I run PBE calculations in VASP for 10 crystals of space group Imma, and the table shows the resulting formation energy, density and volume per atom. Volumes from PBE usually come out slightly larger than measured ones, which makes the densities slightly too low.

```
crystal    formation energy (eV/atom)  density (g/cm³)  volume per atom (Å³)
Ag2IBr                        -0.3313             6.49                  27.0
TiSnSe4                       -0.6745             5.16                  25.9
ZrSnSe4                       -0.7844             5.25                  27.7
HfSnSe4                       -0.7862             6.18                  27.5
BaSnS3                        -1.0111             4.48                  26.1
ZrNbN2                        -1.3339             7.63                  11.5
ZrHfS4                        -1.5558             4.66                  23.6
MgZnSnO4                      -1.8469             5.46                  11.8
Li2NiP2O7                     -2.0521             2.76                  12.4
LaLuCl2O2                     -3.0618             6.22                  18.6
```

Crystals with a larger volume per atom mostly have a higher formation energy as well, though not without exception. Compare LaLuCl2O2 with ZrNbN2. The volume per atom is 18.6 Å³ for LaLuCl2O2 and 11.5 Å³ for ZrNbN2. The formation energy is -3.0618 eV/atom and -1.3339 eV/atom. So LaLuCl2O2 has the larger volume per atom and yet the lower formation energy. The series TiSnSe4 25.9 Å³, ZrSnSe4 27.7 Å³, HfSnSe4 27.5 Å³ changes one element down a group, yet the volume per atom goes up at some steps and down at others. The crystals that contain oxygen (3 of them) have a mean volume per atom of 14.3 Å³, the others one of 24.2 Å³.